For 10 crystals of two elements, we calculated density and volume per atom with PBE as implemented in SIESTA 5.4.2, and the results are collected below.

| crystal | structure | density (g/cm³) | volume per atom (Å³) |
|---|---|---|---|
| IrRu3 | Cu3Au type | 14.7 | 14.0 |
| MnAu | CsCl type | 12.7 | 16.4 |
| ZrCu | P4/nmm | 7.3 | 17.5 |
| Al3Sn | I4/mmm | 4.2 | 19.7 |
| AuMo3 | Fm-3m | 12.3 | 16.4 |
| Mg3Ir | P6_3/mmc | 6.3 | 17.6 |
| LaNi2 | cubic Laves | 8.6 | 16.5 |
| CrN | I4/mmm | 6.2 | 8.9 |
| Si3Sn | Fmm2 | 3.3 | 25.5 |
| SiGe3 | P3m1 | 4.4 | 23.4 |

The volume per atom runs from 8.9 Å³ for CrN up to 25.5 Å³ for Si3Sn. If you compare crystals two at a time, the one with the larger volume per atom mostly has the lower density. The tendency does not hold for LaNi2 compared with CrN. Although the volume per atom of LaNi2 is larger, at 16.5 Å³ against 8.9 Å³, its density of 8.6 g/cm³ is higher than the 6.2 g/cm³ of CrN. Why is LaNi2 denser than CrN when its volume per atom is larger? Its atoms are heavier on average (85.4 u against 33.0 u), and that explains it. Measured volumes are usually slightly smaller than those from PBE. The densities here are therefore likely slightly too low.